Crystals of space group I4/mcm and their computed maximum zone-centre phonon frequency without LO shift and mean nearest-neighbour distance

Below are maximum zone-centre phonon frequency without LO shift and mean nearest-neighbour distance of 10 crystals of space group I4/mcm. They come from PET-MAD-S 1.6 calculations run in UPET.

| crystal | max. phonon at Γ, no LO shift (cm⁻¹) | mean nearest-neighbour distance (Å) |
|---|---|---|
| KClF4 | 498.9 | 1.9786 |
| AlGaSe2 | 420.4 | 2.5764 |
| GaHgTe2 | 221.7 | 2.8306 |
| KInTe2 | 185.5 | 3.0478 |
| Th2Ge | 169.8 | 3.1019 |
| GaInTe2 | 229.2 | 2.8375 |
| CsN3 | 2449.9 | 1.7476 |
| ZnPbS2 | 322.1 | 2.5655 |
| ZnPbSe2 | 224.8 | 2.6843 |
| ZnPbTe2 | 189.7 | 2.8755 |

Where the mean nearest-neighbour distance is larger, the maximum zone-centre phonon frequency without LO shift is usually lower. One exception involves AlGaSe2 and ZnPbS2. Of the two, AlGaSe2 has the larger mean nearest-neighbour distance, 2.5764 Å to 2.5655 Å. Its maximum zone-centre phonon frequency without LO shift, at 420.4 cm⁻¹, is higher than the 322.1 cm⁻¹ of ZnPbS2.

In the series ZnPbS2 2.5655 Å, ZnPbSe2 2.6843 Å, ZnPbTe2 2.8755 Å, one element moves down a group. The mean nearest-neighbour distance rises at each step. Of all entries, Th2Ge has the largest mean nearest-neighbour distance (3.1019 Å). CsN3 has the smallest (1.7476 Å).